### Minimum optical phonon frequency and Grüneisen parameter of crystals that contain carbon, computed values

For 12 crystals that contain carbon, the minimum optical phonon frequency and Grüneisen parameter given here were obtained from PBEsol calculations carried out with VASP.

\begin{tabular}{lrrr}
\hline
crystal & structure & min. optical phonon at Γ (cm⁻¹) & Grüneisen parameter at 300 K \\
\hline
TiNbC2 & P4/mmm & 264 & 1.711 \\
MgCO3 & R-3c & 213 & 1.320 \\
ScB2C2 & P4/mbm & 186 & 1.210 \\
Zr2CN & R-3m & 172 & 1.673 \\
Zr2TaC3 & I4/mmm & 163 & 1.716 \\
Hf4CN3 & Pm-3m & 154 & 1.761 \\
MgNi3C & Pm-3m & 137 & 1.508 \\
Zr2TaC2N & P-3m1 & 134 & 1.710 \\
Si5C & I-4m2 & 119 & 0.226 \\
TiSi3C4 & P3m1 & 107 & 0.599 \\
TaNbC2 & P-3m1 & 82 & 1.569 \\
NbC & NiAs type & 71 & 1.795 \\
\hline
\end{tabular}

Of all the crystals in the table, NbC shows the largest Grüneisen parameter (1.795) and Si5C the smallest (0.226). No consistent pattern links the Grüneisen parameter to the minimum optical phonon frequency among the crystals listed. Although the Grüneisen parameter of Hf4CN3 (1.761) is almost equal to that of NbC (1.795), their minimum optical phonon frequencies differ markedly, at 154 cm⁻¹ and 71 cm⁻¹.